**Crystals of two elements: density of states near the Fermi level, density and mean nearest-neighbour distance**

The following table contains density of states near the Fermi level, density and mean nearest-neighbour distance for 20 crystals of two elements. The values were calculated with GPAW 26.7.0 at the r2SCAN level. No calculation is required for the mean atomic mass, which is determined by the formula.

| crystal | structure | mean atomic mass (u) | DOS within 0.2 eV of the Fermi level (states/eV per atom) | density (g/cm³) | mean nearest-neighbour distance (Å) |
|---|---|---|---|---|---|
| PdO | zinc blende | 61.2 | 1.59 | 7.1 | 2.0989 |
| IrRu | R-3m | 146.6 | 0.88 | 17.5 | 2.6972 |
| VH | rock salt | 26.0 | 0.78 | 5.6 | 1.9700 |
| AsTe | zinc blende | 101.3 | 0.69 | 4.7 | 2.8467 |
| Ta3As5 | P4/mmm | 114.7 | 0.69 | 11.2 | 2.7769 |
| HfNi2 | cubic Laves | 98.6 | 0.56 | 12.1 | 2.5689 |
| VSi2 | P6_422 | 35.7 | 0.54 | 4.7 | 2.4786 |
| Ta3W5 | Pmmm | 182.8 | 0.52 | 18.3 | 2.7676 |
| HgSe | rock salt | 139.8 | 0.49 | 9.8 | 2.8755 |
| MgPd | CsCl type | 65.4 | 0.43 | 6.9 | 2.7364 |
| ZrTe | Pnma | 109.4 | 0.39 | 7.4 | 2.8792 |
| YGa2 | P6/mmm | 76.1 | 0.36 | 6.0 | 2.6700 |
| CaSn3 | Cu3Au type | 99.1 | 0.29 | 6.2 | 3.3497 |
| Al2Cu | P4/mmm | 39.2 | 0.27 | 4.1 | 2.4967 |
| NiHg4 | Im-3m | 172.2 | 0.23 | 12.6 | 2.6401 |
| GaIn | Aem2 | 92.3 | 0.20 | 6.4 | 2.6800 |
| Hf3As4 | C2/m | 119.3 | 0.17 | 8.9 | 2.6608 |
| Zn3As2 | Pn-3m | 69.2 | 0.12 | 5.7 | 2.5341 |
| AlP | NiAs type | 29.0 | 0.12 | 3.0 | 2.5228 |
| ZnSe | NiAs type | 72.2 | 0.08 | 6.3 | 2.6649 |

Among the crystals listed, Ta3W5 has the highest density, at 18.3 g/cm³, and AlP the lowest, at 3.0 g/cm³. Crystals with a higher density tend to have a higher mean atomic mass as well. Against this trend, the mean atomic mass of PdO (61.2 u) is lower than that of AsTe (101.3 u), even though the density of PdO (7.1 g/cm³) is higher than that of AsTe (4.7 g/cm³). AsTe is the less dense of the two, although its atoms are heavier. This is explained by the room they take up: the volume per atom is 35.5 Å³ for AsTe against 14.2 Å³ for PdO. Since density is the mean atomic mass divided by the volume per atom, the larger volume outweighs the heavier atoms.